**Record of effective hole mass, minimum direct gap and effective electron mass for crystals of three elements**

Runs in PySCF with WC gave the effective hole mass, minimum direct gap and effective electron mass of the 14 crystals of three elements listed in the table. Geometry: relaxed with PBEsol prior to the calculations recorded here.

```
crystal                hole mass (mₑ)  minimum direct gap (eV)  electron mass (mₑ)
Zn2TeSe (P3m1)                   0.19                     0.40                0.08
LaPtSb (half-Heusler)            0.09                     0.42                0.04
Cd2SeS (P3m1)                    0.23                     0.54                0.07
Cd2SeS (P-4m2)                   0.18                     0.63                0.07
Tl3AsS3 (R3m)                    0.35                     0.65                0.30
VCoSi (half-Heusler)             0.66                     1.04                0.33
InTl2I3 (Cmmm)                   0.30                     1.18                0.26
HfPtGe (half-Heusler)            0.33                     1.44                0.94
ZrPtGe (half-Heusler)            0.40                     1.91                1.14
ScInN2 (P-4m2)                   1.09                     1.94                0.27
Al2AsP (R3m)                     0.27                     2.13                0.30
Ga3AlN4 (P-43m)                  0.45                     2.26                0.20
Si4SnC5 (P3m1)                   0.60                     2.39                0.38
K4Br3Cl (Im-3m)                  1.03                     4.21                0.33
```

- At the top of the range for minimum direct gap stood K4Br3Cl with 4.21 eV, and at the bottom stood Zn2TeSe with 0.40 eV.
- Crystals with a larger minimum direct gap mostly had a larger effective hole mass as well.
- Against this tendency, the effective hole mass of Al2AsP (0.27 mₑ) was smaller than that of VCoSi (0.66 mₑ), even though Al2AsP had the larger minimum direct gap (2.13 eV against 1.04 eV).
- Similar minimum direct gap did not mean similar effective hole mass here. For ZrPtGe and ScInN2 the minimum direct gap was 1.91 eV and 1.94 eV, while the effective hole mass was 0.40 mₑ and 1.09 mₑ.
- Mean minimum direct gap: 0.52 eV for the 3 crystals that contain selenium, 1.78 eV for the others.